For 14 crystals of three elements, the table lists bulk moduli. These are calculated values, obtained with SevenNet-0 in SevenNet. The mean atomic masses come straight from the chemical formulae rather than from the calculations.

```
crystal   structure  mean atomic mass (u)  bulk modulus (GPa)
TiTaW2      Heusler                 149.1              212.18
GaIn6Sb7        R3m                 115.1               37.33
TaNb2Ru3     P4/mmm                 111.7              215.63
Ta5NbN6         P-6                  90.1              299.09
In4SbP3        Amm2                  84.2               44.55
YTeO           Cmce                  77.5               86.44
Co2CuPd        P4mm                  72.0              146.92
TiVGe4         F222                  64.9              127.49
TaNb3N4          C2                  64.5              318.09
Mo2SiC       Pmn2_1                  58.0              207.41
CaMgSe2      P4/mmm                  55.6               59.87
Zn4S3O        P-43m                  46.7               70.18
Co3PdSi8       Cmmm                  42.3              150.23
VNi4Si10       R-3m                  37.8              140.24
```

- As far as this table goes, knowing the bulk modulus of a crystal tells you little about its mean atomic mass.
- The 3 crystals that contain niobium have a mean bulk modulus of 277.60 GPa, compared with 116.62 GPa for the rest.
- The bulk modulus ranges from 37.33 GPa for GaIn6Sb7 up to 318.09 GPa for TaNb3N4.